**Crystals of three elements, with calculated maximum zone-centre phonon frequency without LO shift, elastic constant C11, elastic constant C33 and longitudinal speed of sound**

The maximum zone-centre phonon frequency without LO shift, elastic constant C11, elastic constant C33 and longitudinal speed of sound listed here for 12 crystals of three elements are calculated values. We obtained them with PET-OMat-S in UPET 0.3.1.

| crystal | max. phonon at Γ, no LO shift (cm⁻¹) | C11 (GPa) | C33 (GPa) | longitudinal speed of sound (km/s) |
|---|---|---|---|---|
| GaBN2 (R3m) | 1051 | 344 | 622 | 8.7 |
| VCr4N5 (R-3m) | 590 | 394 | 343 | 8.0 |
| Zr5CN4 (R-3m) | 570 | 410 | 382 | 7.7 |
| HfTaC2 (P4/mmm) | 625 | 516 | 598 | 6.3 |
| Ni3PtRu4 (P4/mmm) | 234 | 370 | 338 | 5.7 |
| GaAlSb2 (P-4m2) | 319 | 92 | 75 | 4.3 |
| CaIn2Si2 (P4mm) | 352 | 70 | 68 | 4.2 |
| BeHgS2 (R3m) | 581 | 86 | 158 | 4.2 |
| CoCuSn2 (P-3m1) | 229 | 135 | 156 | 4.2 |
| Zn2CdNi (P4/mmm) | 201 | 112 | 78 | 3.7 |
| Ga2BiAs (P3m1) | 221 | 75 | 89 | 3.3 |
| Rb3BrCl2 (P-3m1) | 106 | 25 | 17 | 2.7 |

The longitudinal speed of sound ranges from 2.7 km/s for Rb3BrCl2 to 8.7 km/s for GaBN2. Across the table, a higher longitudinal speed of sound tends to go with a higher maximum zone-centre phonon frequency without LO shift. Ni3PtRu4 and BeHgS2 are an example where the tendency fails: the longitudinal speed of sound of Ni3PtRu4 is higher (5.7 km/s against 4.2 km/s), and still its maximum zone-centre phonon frequency without LO shift, 234 cm⁻¹, is lower than the 581 cm⁻¹ found for BeHgS2. If you separate the 3 crystals that contain nitrogen from the others, their mean longitudinal speed of sound is 8.1 km/s, against 4.3 km/s for the remainder.